Calculated values: maximum shift of a host atom, outward shift of the neighbours and defect formation energy of point defects in crystals that contain germanium

The table lists the calculated maximum shift of a host atom, outward shift of the neighbours and defect formation energy of 9 point defects in crystals that contain germanium, obtained with PET-OMat-S in UPET.

```
crystal	crystal structure	defect	max. shift of a host atom (Å)	mean outward shift of neighbours (Å)	defect formation energy (eV)
SiGe7	P3m1	Si vacancy, cell of 31 atoms	0.5	-0.1	2.363
MgGeSeS	R3m	Se vacancy, cell of 27 atoms	0.5	-0.1	2.414
ZrSi2Ge3N8	R-3m	Si vacancy, cell of 27 atoms	0.3	0.3	9.237
GeC7	P-43m	Ge-on-C antisite (next to 3 C and 1 Ge), cell of 64 atoms	0.3	0.2	4.503
Si7Ge4Sn	Cm	Sn-on-Si antisite (site 7 of 7), cell of 24 atoms	0.2	0.1	0.367
Si8Ge5Sn	R3m	Sn-on-Ge antisite (site 1 of 5), cell of 42 atoms	0.1	0.1	0.428
Si3GeC2	Cmc2_1	Ge-on-Si antisite (site 2 of 3), cell of 24 atoms	0.1	0.1	0.735
Si2Ge3Sn	P3m1	Si-on-Ge antisite (site 4 of 6), cell of 48 atoms	0.1	0.0	0.085
Si7Ge	P-43m	Ge-on-Si antisite (next to 1 Ge and 3 Si), cell of 32 atoms	0.0	0.0	0.051
```

A larger maximum shift of a host atom mostly goes with a higher defect formation energy. One exception is the Si vacancy in SiGe7, whose maximum shift of a host atom (0.5 Å) is larger than that of the Si vacancy in ZrSi2Ge3N8 (0.3 Å) while its defect formation energy (2.363 eV) is lower than that of the Si vacancy in ZrSi2Ge3N8 (9.237 eV). The same holds for the Sn-on-Si antisite in Si7Ge4Sn and the Ge-on-Si antisite in Si3GeC2: although the maximum shift of a host atom of the Sn-on-Si antisite in Si7Ge4Sn (0.2 Å) is larger than that of the Ge-on-Si antisite in Si3GeC2 (0.1 Å), the defect formation energy of the Sn-on-Si antisite in Si7Ge4Sn (0.367 eV) is lower than that of the Ge-on-Si antisite in Si3GeC2 (0.735 eV). The 3 crystals that contain tin have a mean defect formation energy of 0.293 eV, the others one of 3.217 eV.

Defect energies are for neutral defects, with atoms exchanged with the pure elements.